Results for crystals that contain palladium: formation energies

The following table contains calculated formation energies for 11 crystals that contain palladium. The calculations were done with PBE in VASP 6.6.1. I derived the mean atomic mass from the chemical formula, not from the calculations.

| crystal | structure | formation energy (eV/atom) | mean atomic mass (u) |
|---|---|---|---|
| HfPd3 | P6_3/mmc | -0.871 | 124 |
| NiPd2IrGe2 | P2_1/m | -0.369 | 102 |
| TmCoPdGe2 | P4/nmm | -0.637 | 96 |
| In4Ni6AuPd | Pmm2 | -0.063 | 93 |
| Ni3Pd2Pt2IrSi4 | Pm | -0.584 | 90 |
| In4Ni6CuPd | Pmm2 | -0.032 | 82 |
| Fe5Pd3Rh2 | P4/mmm | -0.032 | 80 |
| Cr8PdGe2Sb4 | I-42m | 0.174 | 77 |
| CoNiPdPtSi8 | R3m | -0.352 | 54 |
| CoNiPdIrSi8 | R3m | -0.385 | 53 |
| PdGeO2 | Imma | -0.792 | 53 |

Of the crystals in the table, Cr8PdGe2Sb4 has the highest formation energy (0.174 eV/atom) and HfPd3 the lowest (-0.871 eV/atom). Within this set, the mean atomic mass and the formation energy vary without any evident connection. The mean atomic mass of CoNiPdPtSi8 (54 u) is close to that of PdGeO2 (53 u), whereas the formation energy is -0.352 eV/atom for CoNiPdPtSi8 and -0.792 eV/atom for PdGeO2.